## Crystals that contain aluminium: volume per atom and density

This table brings together 10 crystals that contain aluminium and their volume per atom and density. The numbers come from rSCAN calculations run in GPAW. The mean atomic mass is not a result of the calculations. It follows directly from the formula.

```
crystal     structure  volume per atom (Å³)  density (g/cm³)  mean atomic mass (u)
Li2AlAg         F-43m                 15.48            3.988                 37.18
GaAlP2           P3m1                 20.53            3.208                 39.66
LiAl2Rh       Heusler                 13.54            5.022                 40.95
AlGa3P4          Amm2                 20.53            3.641                 45.01
AlAs        NiAs type                 18.07            4.684                 50.95
AlSn             P3m1                 22.44            5.391                 72.85
AlInAs2          P3m1                 25.49            4.749                 72.91
GaAlSb2         P-4m2                 29.05            4.861                 85.06
TiAlWMo          P4mm                 15.69            9.382                 88.66
ZnAlPt   half-Heusler                 17.10            9.305                 95.81
```

If you sort the crystals by mean atomic mass, the density generally climbs along with it, if not at every single step. Not every crystal fits, though. AlAs has a higher mean atomic mass than LiAl2Rh (50.95 u against 40.95 u), yet a lower density (4.684 g/cm³ against 5.022 g/cm³). For AlAs, the volume per atom is 18.07 Å³, while for LiAl2Rh it is 13.54 Å³. That difference explains why AlAs is less dense than LiAl2Rh despite its heavier atoms, since density is the mean atomic mass divided by the volume per atom. GaAlSb2 and AlSn also go against the trend: GaAlSb2 has the higher mean atomic mass (85.06 u against 72.85 u), yet its density of 4.861 g/cm³ is lower than the 5.391 g/cm³ of AlSn. Why is GaAlSb2 less dense than AlSn when its atoms are heavier? They take up more room, with a volume per atom of 29.05 Å³ against 22.44 Å³. Density is the mean atomic mass divided by the volume per atom, and the difference in volume outweighs the difference in mass.